## Crystals that contain oxygen compared by minimum direct gaps

The table below lists the minimum direct gaps of 7 crystals that contain oxygen, as calculated with MS2 in VASP. The crystal structures had been relaxed beforehand with another method, PBEsol. The mean atomic mass is not a result of the calculations. It follows directly from the chemical formula. These calculations cannot tell us whether every crystal listed can be made in practice, and several exist only on paper.

| crystal | structure | mean atomic mass (u) | minimum direct gap (eV) |
|---|---|---|---|
| CaCO3 | R-3c | 20 | 5.77 |
| SiO2 | Cmce | 20 | 5.83 |
| CaTi2PbO6 | I-42m | 44 | 2.11 |
| Y2GaInO6 | P-6m2 | 46 | 2.92 |
| Ce2TiO6 | P-3m1 | 47 | 1.29 |
| SnO2 | P3_221 | 50 | 2.05 |
| Ca4SbAsO | I4mm | 53 | 1.59 |

Crystals with a larger minimum direct gap mostly have a lower mean atomic mass. Compare Y2GaInO6 with CaTi2PbO6. The minimum direct gap of Y2GaInO6 is 2.92 eV, that of CaTi2PbO6 2.11 eV, and yet the mean atomic mass of Y2GaInO6 (46 u) is higher than that of CaTi2PbO6 (44 u). The largest minimum direct gap in the table belongs to SiO2, at 5.83 eV, and the smallest to Ce2TiO6, at 1.29 eV.